The following table reports the band gap and effective hole mass of 6 crystals that contain lithium. All values were computed at the SCAN level with GPAW 26.7.0.

```
crystal,structure,band gap (eV),hole mass (mₑ)
Cs2LiBiBr6,Fm-3m,3.132,1.47
LiGaS2,R-3m,1.604,0.58
LiZnP,half-Heusler,1.580,0.24
Li2Zn2AsP,P-4m2,1.256,0.20
Li3P,P6_3/mmc,1.108,0.67
LiZnAs,half-Heusler,1.088,0.15
```

Crystals with a larger band gap tend to have a larger effective hole mass as well. One departure from the trend involves LiZnP and Li3P: LiZnP has the larger band gap of the two (1.580 eV versus 1.108 eV) but the smaller effective hole mass (0.24 mₑ versus 0.67 mₑ). Averaged over the 3 crystals that contain zinc, the effective hole mass is 0.20 mₑ, and over the others 0.91 mₑ. The effective hole mass ranges from 0.15 mₑ for LiZnAs to 1.47 mₑ for Cs2LiBiBr6.